The following 10 crystals that contain germanium were calculated with LDA in VASP 6.6.1, and the table reports their degree of spin polarisation near the Fermi level and maximum atomic spin moment. Before these calculations, all structures were relaxed with PBE.

```
crystal     structure  degree of spin polarisation (%)  max. spin moment of an atom (μB)
LaCrGe3      P6_3/mmc                               49                             1.386
MnGaGe         P4/nmm                               53                             1.754
CoWGe           P-62m                               15                             0.407
MnFeGe2          P2_1                               47                             1.845
Mn2HgIr4Ge       R-3m                               84                             3.307
VCo2Ge        Heusler                                3                             0.831
Mn2SiGe          P2_1                               31                             1.028
Co2CuGe2         Pmma                                2                             0.045
MnNiGe       P6_3/mmc                               15                             2.521
FeGe            P2_13                               60                             1.083
```

The largest maximum atomic spin moment in the table belongs to Mn2HgIr4Ge (3.307 μB), and the smallest to Co2CuGe2 (0.045 μB). Crystals with a larger maximum atomic spin moment tend to have a higher degree of spin polarisation near the Fermi level as well, although the trend is not without exceptions. The trend does not hold for MnNiGe and FeGe. Although the maximum atomic spin moment of MnNiGe is larger (2.521 μB compared with 1.083 μB), its degree of spin polarisation near the Fermi level of 15 % is lower than the 60 % of FeGe.